Crystals of space group P-43m that contain antimony: density and lattice parameter a

We run PBEsol calculations in GPAW on 17 crystals of space group P-43m that contain antimony and collect their density and lattice parameter a in the table below. We work out the mean atomic mass from the formula, so it isn't a result of the calculations.

\begin{tabular}{lrrr}
\hline
crystal & density (g/cm³) & a (Å) & mean atomic mass (u) \\
\hline
Zr4Co4BiSb3 & 8.82 & 6.047 & 97.91 \\
AlB3Sb4 & 5.55 & 5.469 & 68.31 \\
Mg4Ag4BiSb3 & 6.66 & 6.503 & 91.91 \\
Al4Sb3P & 3.92 & 5.978 & 63.02 \\
Hg3Sb2P4 & 6.85 & 6.171 & 107.69 \\
Mg4Ag4Bi3Sb & 7.43 & 6.585 & 106.45 \\
Al4SbP3 & 2.98 & 5.642 & 40.33 \\
GaIn3Sb4 & 5.71 & 6.400 & 112.65 \\
Mg3Cu3Sb4 & 5.24 & 6.197 & 75.06 \\
Mg3Sb2P4 & 3.22 & 6.098 & 48.93 \\
Zn3Sb2P4 & 4.50 & 5.927 & 62.62 \\
Ga4Sb3As & 5.50 & 6.010 & 89.89 \\
Cu3Sb2P4 & 4.94 & 5.723 & 62.01 \\
Al3GaSb4 & 4.57 & 6.143 & 79.71 \\
Nb2Cd3Sb4 & 6.61 & 6.332 & 112.23 \\
In4Sb3As & 5.71 & 6.394 & 112.44 \\
Al4Sb3As & 4.14 & 6.035 & 68.52 \\
\hline
\end{tabular}

The table shows a clear tendency. Crystals whose mean atomic mass is higher mostly have a lattice parameter a that is larger too. Take Zr4Co4BiSb3 and Mg3Cu3Sb4. The mean atomic mass of Zr4Co4BiSb3 is higher, 97.91 u against 75.06 u, but its lattice parameter a, 6.047 Å, is smaller than that of Mg3Cu3Sb4, 6.197 Å.

AlB3Sb4 and Mg3Sb2P4 break the pattern too: AlB3Sb4 has the higher mean atomic mass (68.31 u against 48.93 u), yet its lattice parameter a is smaller, 5.469 Å against 6.098 Å. Of all these crystals, AlB3Sb4 shows the smallest lattice parameter a at 5.469 Å, while Mg4Ag4Bi3Sb reaches 6.585 Å, the largest lattice parameter a here. These results leave open whether every crystal in the list can be made, and some of them exist only on paper.